### Worked example: change in volume per atom, density of states near the Fermi level and distance to the site's neighbours of point defects in crystals that contain tantalum

For 12 point defects in crystals that contain tantalum, the change in volume per atom, density of states near the Fermi level and distance to the site's neighbours are given in the following table. The values were obtained from calculations with PBE in VASP.

| crystal | crystal structure | defect | change in volume (%) | DOS within 0.4 eV of the Fermi level (states/eV per atom) | mean distance to neighbours (Å) |
|---|---|---|---|---|---|
| TaNbN | P31m | C-doped, cell of 27 atoms | 0.38 | 0.38 | 2.167 |
| TaWMo2 | P2/m | 25% Ti | -0.12 | 0.59 | 2.778 |
| TaNbCo4 | F-43m | Al-doped, cell of 24 atoms | 1.08 | 1.45 | 2.397 |
| Ta5NbC6 | P2/m | Mo-doped, cell of 24 atoms | -0.54 | 0.33 | 2.242 |
| TaFeNiPt | P4mm | 25% Pd | -0.11 | 0.97 | 2.778 |
| TaC | rock salt | B-doped, cell of 32 atoms | 0.52 | 0.33 | 2.249 |
| TaNb3V2N6 | P3m1 | 16.7% W | -0.47 | 0.22 | 2.177 |
| TaNb3Al12 | Pmmm | Ti-doped, cell of 32 atoms | -0.03 | 0.21 | 2.821 |
| TiTaCN | P4/mmm | Hf-doped, cell of 32 atoms | 1.33 | 0.35 | 2.234 |
| TaSiC2 | P3m1 | 5.56% N, +4.5% biaxial strain in the (0001) plane | 0.26 | 0.41 | 2.077 |
| TaWCN | Pmm2 | 12.5% Nb | -0.02 | 0.11 | 2.250 |
| TaWMoN3 | R3 | Pb-doped, +0.75% biaxial strain in the (0001) plane, cell of 24 atoms | 3.21 | 0.44 | 2.464 |

The smallest distance to the site's neighbours in this set, 2.077 Å, belongs to TaSiC2 with 5.56% N, and the largest distance to the site's neighbours, 2.821 Å, belongs to Ti-doped TaNb3Al12. From these values, no clear connection between density of states near the Fermi level and distance to the site's neighbours can be drawn. If only the 5 crystals that contain carbon are considered, a mean distance to the site's neighbours of 2.210 Å is obtained, compared with 2.512 Å for the remaining crystals.